What follows is a table of formation energy and volume per atom for 14 crystals of space group Pmm2, computed with PBE in CP2K 2026.2.

| crystal | formation energy (eV/atom) | volume per atom (Å³) |
|---|---|---|
| Si2Ge3Sn2C | 0.3120 | 22.22 |
| ZrTiW2Si4 | -0.2176 | 15.82 |
| Sr2TiSnO6 | -2.5913 | 13.36 |
| Ba3ZrTi2O9 | -3.1579 | 14.21 |
| NbMoN2 | -0.7409 | 10.55 |
| CrW3O12 | -2.0401 | 13.85 |
| AlIn3Sb3P | -0.1468 | 32.42 |
| TaNb3Sb2As2 | -0.3100 | 19.89 |
| Ba2HfTiO6 | -3.2630 | 14.17 |
| Pb4Te2SeS | -0.4620 | 32.04 |
| Ti4SiGe3 | -0.4134 | 17.95 |
| TaNb3Bi2As2 | -0.0514 | 20.88 |
| ZrTi2Pb3O9 | -2.3329 | 14.37 |
| ZrTi6TaSi8 | -0.4750 | 15.30 |

In general, a higher formation energy comes with a larger volume per atom in this table. Not every crystal follows the trend. For NbMoN2 the formation energy is -0.7409 eV/atom, higher than the -3.1579 eV/atom of Ba3ZrTi2O9, and still its volume per atom (10.55 Å³) is smaller than that of Ba3ZrTi2O9 (14.21 Å³). ZrTiW2Si4 and Pb4Te2SeS break the pattern as well. The formation energy of ZrTiW2Si4 is higher, at -0.2176 eV/atom compared with -0.4620 eV/atom, but its volume per atom (15.82 Å³) is smaller than that of Pb4Te2SeS (32.04 Å³). Mean volume per atom: 13.99 Å³ for the 5 crystals that contain oxygen, 20.79 Å³ for all the others.